**Overview of density, volume per atom and formation energy in crystals that contain antimony**

The table lists the density, volume per atom and formation energy of 10 crystals that contain antimony, calculated with rev-vdW-DF2 in VASP. Some of these crystals exist only on paper. Calculations of this kind do not tell whether all of them can be made.

```
crystal             density (g/cm³)  volume per atom (Å³)  formation energy (eV/atom)
AlSbAsP (R3m)                 4.335                 24.39                       0.079
GeSb2Te4 (I-4m2)              6.162                 31.82                      −0.004
Si4Sb3Br3 (P2_1/m)            4.031                 29.55                      −0.033
GaBi2SbTe6 (Cm)               7.014                 32.55                      −0.168
Sb4Te2Se3S (Cm)               5.922                 28.36                      −0.241
BiSb3S8 (Cm)                  4.883                 23.54                      −0.363
Bi3SbTeSe3S2 (Cm)             6.867                 28.47                      −0.366
TlSbPF (R3m)                  6.642                 23.51                      −0.789
Sb2AsO2 (C2/m)                5.844                 19.92                      −0.838
CrSb2F12 (P-1)                4.285                 13.53                      −2.323
```

The volume per atom ranges from 13.53 Å³ for CrSb2F12 to 32.55 Å³ for GaBi2SbTe6. As a rule, the volume per atom rises as the formation energy rises, although individual crystals deviate. One exception is AlSbAsP compared with GaBi2SbTe6. Its formation energy of 0.079 eV/atom exceeds the −0.168 eV/atom of GaBi2SbTe6, while its volume per atom of 24.39 Å³ is smaller than the 32.55 Å³ of GaBi2SbTe6. The 4 crystals that contain tellurium have a mean volume per atom of 30.30 Å³, against 22.41 Å³ for the others.